Calculations with LAMMPS at the EAM level furnish the distance to the site's neighbours and change in volume per atom of the 12 point defects in crystals that contain nickel collected in the following table.

| crystal | crystal structure | defect | mean distance to neighbours (Å) | change in volume (%) |
|---|---|---|---|---|
| Zr2Ni | I4/mcm | 25% Cu, +1.2% biaxial strain in the (001) plane | 2.719 | 0.284 |
| ZrNi5 | F-43m | Mo-doped, cell of 24 atoms | 2.753 | -0.442 |
| Co2NiCu3 | P-3m1 | 25% Pd | 2.618 | 3.525 |
| NiCu | R-3m | 6.25% Au | 2.560 | 1.289 |
| Ni5Pt2 | R-3m | 20% Fe | 2.570 | 0.405 |
| ZrNi2 | cubic Laves | Pt-doped, cell of 24 atoms | 2.481 | 2.187 |
| FeCoNiPt | Pmmm | 12.5% Al | 2.613 | 1.386 |
| NiPd | P-3m1 | 16.7% Cu | 2.626 | -1.868 |
| FeNi | Fmmm | 12.5% Cu | 2.537 | 0.749 |
| Ni2Pt | P-3m1 | 25% Ag, −3% biaxial strain in the (0001) plane | 2.701 | 5.950 |
| Ni3Pt | Cmmm | 8.33% Cu | 2.544 | 0.272 |
| Co3Ni3Pt2 | Pmmm | 8.33% Pd | 2.605 | 1.470 |

Of the crystals in the table, Mo-doped ZrNi5 has the largest distance to the site's neighbours, at 2.753 Å, and Pt-doped ZrNi2 the smallest, at 2.481 Å. The distance to the site's neighbours does not appear to follow the change in volume per atom in any consistent way here.